The table below holds ionisation energy, band gap and electron affinity for 6 films with (110) faces. All values were calculated with PBE+D3(BJ) using VASP. Crystal structures were relaxed with r2SCAN before these calculations.

| crystal | crystal structure | film | ionisation energy (eV) | band gap (eV) | electron affinity (eV) |
|---|---|---|---|---|---|
| Sr2SeS(110) | P4/mmm | 12.4 Å | 4.548 | 2.4 | 2.14 |
| NaLiSiH6(110) | F-43m | 5.0 Å | 4.956 | 2.3 | 2.69 |
| CuPN2(110) | I-42d | 7.7 Å | 5.612 | 1.5 | 4.15 |
| H4BrN(110) | P-43m | 5.6 Å | 5.673 | 3.8 | 1.89 |
| AlP(110) | zinc blende | 13.5 Å | 5.678 | 1.1 | 4.57 |
| Li2SiO3(110) | Cmc2_1 | 9.2 Å | 6.780 | 4.4 | 2.41 |

Li2SiO3(110) has the largest band gap in the table, 4.4 eV. AlP(110) has the smallest, 1.1 eV. Crystals with a larger electron affinity mostly have a smaller band gap. Exception: Li2SiO3(110) has the larger electron affinity (2.41 eV vs 2.14 eV for Sr2SeS(110)), but its band gap is larger (4.4 eV vs 2.4 eV).